Below are 13 crystals that contain titanium with their Drude plasma energy, density of states near the Fermi level and product of resistivity and mean free path. Every value comes from an r2SCAN calculation in the unnamed code.

```
crystal    structure  Drude plasma energy (eV)  DOS within 0.2 eV of the Fermi level (states/eV per atom)  resistivity × mean free path (×10⁻¹⁶ Ω m²)
Ti3Mo2          R-3m                      3.96                                                        1.2                                        9.69
TiTaMo2         P2/m                      6.73                                                        1.1                                        5.98
Ti2In         I4/mmm                      3.88                                                        1.1                                       11.16
Ti3Ga     Cu3Au type                      3.47                                                        0.9                                       12.17
Ti2VMoN2        Imm2                      2.97                                                        0.7                                       15.27
TiPd2         I4/mmm                      4.49                                                        0.6                                       11.45
TiCuS2         P-3m1                      3.91                                                        0.6                                       12.41
TiH2        fluorite                      2.95                                                        0.6                                       10.85
TiCu       CsCl type                      4.16                                                        0.5                                       14.49
TiVC2           R-3m                      4.87                                                        0.4                                       10.28
TiTaVC2          R3m                      2.55                                                        0.4                                       23.14
ZrHfTiN3        I4mm                      6.81                                                        0.3                                        8.33
Hf2TiN3        P-3m1                      7.20                                                        0.3                                        7.94
```

The largest product of resistivity and mean free path belongs to TiTaVC2 (23.14 ×10⁻¹⁶ Ω m²), the smallest product of resistivity and mean free path to TiTaMo2 (5.98 ×10⁻¹⁶ Ω m²). The product of resistivity and mean free path and the Drude plasma energy tend to move in opposite directions: a larger product of resistivity and mean free path usually comes with a lower Drude plasma energy. The tendency does not hold for TiCu and TiH2. The product of resistivity and mean free path of TiCu is larger (14.49 ×10⁻¹⁶ Ω m² against 10.85 ×10⁻¹⁶ Ω m²), but its Drude plasma energy is higher (4.16 eV against 2.95 eV). Averaged over the 3 crystals that contain vanadium, the product of resistivity and mean free path is 16.23 ×10⁻¹⁶ Ω m². For the remaining crystals it is 10.45 ×10⁻¹⁶ Ω m².